Distance to the site's neighbours and change in volume per atom were calculated for 8 caesium-doped crystals with PET-OMat-S in UPET 0.3.1 and are collected below.

| crystal | crystal structure | defect | mean distance to neighbours (Å) | change in volume (%) |
|---|---|---|---|---|
| KNaMg2F6 | P4/mmm | Cs-doped, cell of 40 atoms | 2.9568 | 2.177 |
| BaSrTiSnO6 | F-43m | Cs-doped, cell of 40 atoms | 3.0188 | 1.252 |
| KAlF4 | I-4m2 | Cs-doped, cell of 48 atoms | 3.0406 | 3.606 |
| RbYS2 | R-3m | Cs-doped, cell of 28 atoms | 3.3891 | 1.041 |
| K2Na3Br5 | I4/mmm | Cs-doped, cell of 50 atoms | 3.4363 | 1.936 |
| Ba2MgAs2 | Cmc2_1 | Cs-doped, cell of 30 atoms | 3.5352 | 0.890 |
| SrAl4 | I4/mmm | Cs-doped, cell of 25 atoms | 3.5501 | 2.446 |
| BaRh2As2 | I4/mmm | Cs-doped, cell of 25 atoms | 3.7728 | 1.851 |

Distance to the site's neighbours versus change in volume per atom: no discernible pattern. Of all entries, Cs-doped BaRh2As2 has the largest distance to the site's neighbours and Cs-doped KNaMg2F6 the smallest (3.7728 Å and 2.9568 Å).